Crystals that contain cobalt: maximum atomic spin moment, formation energy and degree of spin polarisation near the Fermi level

Each row gives maximum atomic spin moment, formation energy and degree of spin polarisation near the Fermi level for one of 6 crystals that contain cobalt. The values come from PBEsol calculations in VASP.

| crystal | structure | max. spin moment of an atom (μB) | formation energy (eV/atom) | degree of spin polarisation (%) |
|---|---|---|---|---|
| Mn2GaCo4Sn | R-3m | 2.9 | -0.1767 | 75.67 |
| ZnCo | WC type | 1.3 | 0.0351 | 60.82 |
| Fe3Co2Pt | P-3m1 | 2.7 | -0.0066 | 73.31 |
| Co2Pt | CdI2 type | 1.8 | 0.0152 | 59.22 |
| CoNiCu2 | Imm2 | 1.6 | 0.1100 | 67.07 |
| Mn3Co2PtSb3 | P3m1 | 3.4 | -0.1548 | 81.95 |

A higher formation energy tends to go with a smaller maximum atomic spin moment. This is a tendency, not a strict rule. CoNiCu2 and ZnCo go against this tendency. CoNiCu2 has the higher formation energy of the two (0.1100 eV/atom against 0.0351 eV/atom). Yet its maximum atomic spin moment is larger: 1.6 μB against 1.3 μB. CoNiCu2 has the highest formation energy in the table, at 0.1100 eV/atom. Mn2GaCo4Sn has the lowest, at -0.1767 eV/atom.